Calculated ionisation energy, electron affinity and band gap for films with (110) faces

The table lists the ionisation energy, electron affinity and band gap of 7 films with (110) faces, calculated with LDA in SIESTA 5.4.2. All structures were relaxed with PBE before these calculations.

\begin{tabular}{lrrrrr}
\hline
crystal & crystal structure & film & ionisation energy (eV) & electron affinity (eV) & band gap (eV) \\
\hline
ZnBeO2(110) & I-42d & 4.6 Å & 6.61 & 3.85 & 2.764 \\
MgSnAs2(110) & I-42d & 4.3 Å & 5.55 & 4.36 & 1.191 \\
AlAs(110) & zinc blende & 6.1 Å & 5.44 & 5.15 & 0.295 \\
GaSb(110) & zinc blende & 4.4 Å & 4.94 & 3.98 & 0.958 \\
GeSn(110) & zinc blende & 6.6 Å, H-capped & 4.71 & 3.85 & 0.855 \\
Sc3InN4(110) & P4/mmm & 11.4 Å & 4.12 & 3.31 & 0.806 \\
ScAlN2(110) & P4/mmm & 6.5 Å & 3.80 & 2.55 & 1.255 \\
\hline
\end{tabular}

In most pairs of crystals, the one with the larger electron affinity also has the higher ionisation energy. Compare AlAs(110) with ZnBeO2(110): AlAs(110) has the larger electron affinity (5.15 eV versus 3.85 eV) but the lower ionisation energy (5.44 eV versus 6.61 eV). The electron affinity peaks at 5.15 eV for AlAs(110) and bottoms out at 2.55 eV for ScAlN2(110).